# Work function and density of states near the Fermi level computed for films with (010) faces that contain silicon

The following table gives calculated work function and density of states near the Fermi level for 7 films with (010) faces that contain silicon. The calculations used WC and were carried out with SIESTA. The geometries used here were obtained from an earlier relaxation with PBEsol.

```
crystal	crystal structure	film	work function (eV)	DOS within 0.2 eV of the Fermi level (states/eV per atom)
TiNbSi2(010)	Cmmm	6.7 Å	3.627	0.8
TiSi(010)	Cmmm	12.3 Å	3.396	0.7
CoCuSi2(010)	Pmc2_1	5.7 Å	3.940	0.6
TiPdSi2(010)	Pmc2_1	14.3 Å	4.594	0.6
Pt2SiGe(010)	Pmc2_1	12.1 Å	4.647	0.4
NiPdSi2(010)	Pmn2_1	10.7 Å	4.715	0.3
Ni2Pd3PtSi3(010)	Amm2	21.1 Å	4.608	0.3
```

A similar work function does not imply a similar density of states near the Fermi level: TiPdSi2(010) (4.594 eV, 0.6 states/eV per atom) and Ni2Pd3PtSi3(010) (4.608 eV, 0.3 states/eV per atom) are an example. The work function and the density of states near the Fermi level broadly move in opposite directions: where the work function is larger, the density of states near the Fermi level is usually lower. The tendency does not hold for TiNbSi2(010) and TiSi(010). Although the work function of TiNbSi2(010) is larger (3.627 eV compared with 3.396 eV), its density of states near the Fermi level, 0.8 states/eV per atom, is higher than that of TiSi(010), 0.7 states/eV per atom. The 3 crystals that contain titanium have a mean density of states near the Fermi level of 0.7 states/eV per atom, compared with 0.4 states/eV per atom for the others.